For 9 crystals that contain tin I computed density and mean nearest-neighbour distance at the r2SCAN level in VASP 6.6.1. The table gives the values. I derived the mean atomic mass from each formula. It is not a calculated result.

```
crystal,density (g/cm³),mean atomic mass (u),mean nearest-neighbour distance (Å)
Ca2SnPCl3 (P4/mmm),2.95,48.0,2.8460
SrSnPb2 (P4/mmm),8.45,155.2,3.5047
Ag3Au3Sn2 (Pmn2_1),12.50,144.0,2.8861
Hg2GeSnAs2P2 (C2),6.58,100.5,2.4554
Si2Sn (P6/mmm),4.78,58.3,2.6338
Sn3P4 (P-43m),4.51,68.6,2.5443
CuAgAu4Sn6 (P3m1),10.39,139.3,2.7650
Sc2SnTe4 (I-4m2),5.46,102.7,2.9107
ZnCuAgSnSe4 (C2),5.65,83.9,2.4745
```

Sorting by mean atomic mass shows a tendency: the crystals with a higher mean atomic mass mostly have a higher density. An exception is SrSnPb2: its mean atomic mass (155.2 u) is higher than that of Ag3Au3Sn2 (144.0 u), yet its density (8.45 g/cm³) is lower than that of Ag3Au3Sn2 (12.50 g/cm³). SrSnPb2 has the heavier atoms but is less dense than Ag3Au3Sn2. The reason is the volume: each atom of SrSnPb2 takes up 30.5 Å³, against 19.1 Å³ in Ag3Au3Sn2, and density is mean atomic mass divided by volume per atom.